## Density and volume per atom in crystals of space group Cmce

Here we collect the density and volume per atom of 19 crystals of space group Cmce. The values come from calculations with PBEsol, run in the unnamed code. The mean atomic mass is set by the formula of each crystal. The calculations do not affect it.

\begin{tabular}{lrrr}
\hline
crystal & mean atomic mass (u) & density (g/cm³) & volume per atom (Å³) \\
\hline
Cs & 133 & 1.7 & 129.2 \\
Rb & 85 & 1.6 & 88.6 \\
K & 39 & 0.9 & 72.1 \\
I & 127 & 5.3 & 39.7 \\
Pb & 207 & 9.8 & 35.3 \\
Tl & 204 & 10.4 & 32.7 \\
Sn & 119 & 6.3 & 31.2 \\
Br & 80 & 4.3 & 30.8 \\
Sb & 122 & 6.8 & 29.7 \\
N & 14 & 0.8 & 29.4 \\
In & 115 & 6.7 & 28.3 \\
Cd & 112 & 8.3 & 22.5 \\
As & 75 & 5.7 & 21.8 \\
CoSn3 & 104 & 8.5 & 20.2 \\
Al & 27 & 2.2 & 20.0 \\
Ti & 48 & 4.5 & 17.8 \\
Os & 190 & 21.1 & 14.9 \\
Ru & 101 & 11.8 & 14.3 \\
B & 11 & 2.9 & 6.3 \\
\hline
\end{tabular}

The density is highest for Os, at 21.1 g/cm³. It is lowest for N, at 0.8 g/cm³. In most cases, a higher density comes with a higher mean atomic mass. Ru and Cs break the pattern. The density is 11.8 g/cm³ for Ru and 1.7 g/cm³ for Cs. The mean atomic mass is 101 u for Ru and 133 u for Cs, so that of Ru is lower. Cs has heavier atoms, yet it is less dense than Ru. Its atoms take up more room, at 129.2 Å³ against 14.3 Å³. That accounts for the difference. CoSn3 and I are another exception. CoSn3 has the higher density, with 8.5 g/cm³ against 5.3 g/cm³. Yet its mean atomic mass is lower than that of I, with 104 u against 127 u. The atoms of I are heavier than those of CoSn3. They also take up more room, 39.7 Å³ per atom against 20.2 Å³. This is why I is still the less dense crystal.